# Data set on crystals that contain niobium: minimum optical phonon frequency, elastic constant C33 and longitudinal speed of sound

In the table, 15 crystals that contain niobium are listed together with their minimum optical phonon frequency, elastic constant C33 and longitudinal speed of sound, obtained from PET-OMat-S calculations performed in UPET 0.3.1.

```
crystal      structure  min. optical phonon at Γ (cm⁻¹)  C33 (GPa)  longitudinal speed of sound (km/s)
TiNbC2          P4/mmm                              250      561.3                                8.90
TiNbCr2N2         P4mm                              154      459.9                                8.09
NbSi2C3          I-4m2                              168      326.4                                7.96
Sr2TiNbO6       P4/mmm                               85      313.9                                7.42
NbCrMo2C2         P3m1                               72      398.4                                6.90
ErNbC2            R-3m                              124      364.4                                6.62
HfNbN2             P-6                              136      541.7                                6.62
TiNbCo4           R-3m                               39      350.0                                6.29
NbCo6Mo          P-6m2                              123      415.4                                6.26
ZrHf3Nb2N6        P3m1                               69      359.6                                6.25
Nb8Ni2SiSb        P422                               91      248.4                                5.72
Ti3TaNb4Ru8       P4mm                               33      296.4                                5.63
NbGaRhRu          P4mm                              111      228.7                                5.24
TiNb3Al2Cu6      P-3m1                               61      246.7                                5.13
NbNiCu2          F-43m                              151      173.0                                4.83
```

In general, the elastic constant C33 is higher where the longitudinal speed of sound is higher. This does not hold for NbSi2C3 compared with NbCo6Mo. With a higher longitudinal speed of sound, 7.96 km/s versus 6.26 km/s, NbSi2C3 nonetheless has a lower elastic constant C33, 326.4 GPa versus 415.4 GPa.

Separating the 4 crystals that contain carbon from the others gives mean longitudinal speeds of sound of 7.60 km/s and 6.13 km/s, respectively. The lowest longitudinal speed of sound was calculated for NbNiCu2, 4.83 km/s, whereas TiNbC2 reaches the highest longitudinal speed of sound in the set, 8.90 km/s.